### Maximum zone-centre phonon frequency without LO shift, elastic constant C11, elastic constant C13 and elastic constant C12 of crystals of space group R3

The table below lists the maximum zone-centre phonon frequency without LO shift, elastic constant C11, elastic constant C13 and elastic constant C12 of 13 crystals of space group R3, all calculated with MACE-MPA-0 in MACE.

| crystal | max. phonon at Γ, no LO shift (cm⁻¹) | C11 (GPa) | C13 (GPa) | C12 (GPa) |
|---|---|---|---|---|
| Ni3PtGe4 | 197.07 | 150.3 | 108.74 | 116 |
| InCo4Ge3 | 265.51 | 235.6 | 90.75 | 103 |
| Ti3MoGe4 | 281.07 | 208.9 | 119.72 | 111 |
| Ag2WSnS6 | 376.40 | 40.3 | 14.13 | 41 |
| VCo3Si3Ge | 397.04 | 316.1 | 133.00 | 136 |
| AlGa4InP6 | 405.63 | 133.4 | 44.42 | 58 |
| TaCr3Si4 | 411.53 | 279.6 | 129.98 | 120 |
| TiAg2WS6 | 414.01 | 65.1 | 32.95 | 70 |
| ScTi2FeO6 | 520.72 | 254.8 | 122.91 | 141 |
| CdCuSn2O6 | 551.97 | 218.4 | 80.30 | 140 |
| VAl3O6 | 674.87 | 393.9 | 125.17 | 168 |
| Al3BiO6 | 724.27 | 320.0 | 84.98 | 133 |
| YAl3O6 | 734.99 | 359.4 | 91.20 | 151 |

In most cases, the crystals with a higher elastic constant C12 also show a higher maximum zone-centre phonon frequency without LO shift. Exceptions exist. For Ni3PtGe4, the elastic constant C12 is 116 GPa and the maximum zone-centre phonon frequency without LO shift 197.07 cm⁻¹, for AlGa4InP6 they are 58 GPa and 405.63 cm⁻¹, so the elastic constant C12 of Ni3PtGe4 is higher while its maximum zone-centre phonon frequency without LO shift is lower.

Splitting the table, the 5 entries that contain oxygen come out at a mean maximum zone-centre phonon frequency without LO shift of 641.36 cm⁻¹, compared with 343.53 cm⁻¹ for the remainder. The highest maximum zone-centre phonon frequency without LO shift in the table belongs to YAl3O6 (734.99 cm⁻¹). The lowest maximum zone-centre phonon frequency without LO shift belongs to Ni3PtGe4 (197.07 cm⁻¹).